# Computed effective electron mass, effective hole mass and band gap for sheets that contain sulfur

The following table holds 8 sheets that contain sulfur together with their effective electron mass, effective hole mass and band gap, all calculated by me with LDA in FLEUR MaX-R8.1. Before these calculations, I relaxed the crystal structures with PBE+D3(BJ).

| crystal | form | electron mass (mₑ) | hole mass (mₑ) | band gap (eV) |
|---|---|---|---|---|
| WS2 | 3 layers | 0.55 | 0.69 | 1.07 |
| WSeS | 4 layers | 0.54 | 0.65 | 0.75 |
| ZrS2 | 3 layers | 0.48 | 0.25 | 0.84 |
| MoS2 | single layer | 0.46 | 0.57 | 1.78 |
| HfS2 | single layer | 0.39 | 0.23 | 1.03 |
| SnS2 | single layer | 0.37 | 0.44 | 1.39 |
| PtS2 | 2 layers | 0.36 | 0.52 | 0.68 |
| HfSeS | single layer | 0.34 | 0.19 | 0.59 |

In most cases, the crystal with the larger effective hole mass also has the larger effective electron mass. One counterexample is PtS2 compared with ZrS2. Its effective hole mass is larger (0.52 mₑ versus 0.25 mₑ), while its effective electron mass is smaller (0.36 mₑ versus 0.48 mₑ). In this table WS2 has the largest effective electron mass, 0.55 mₑ, and HfSeS the smallest, 0.34 mₑ.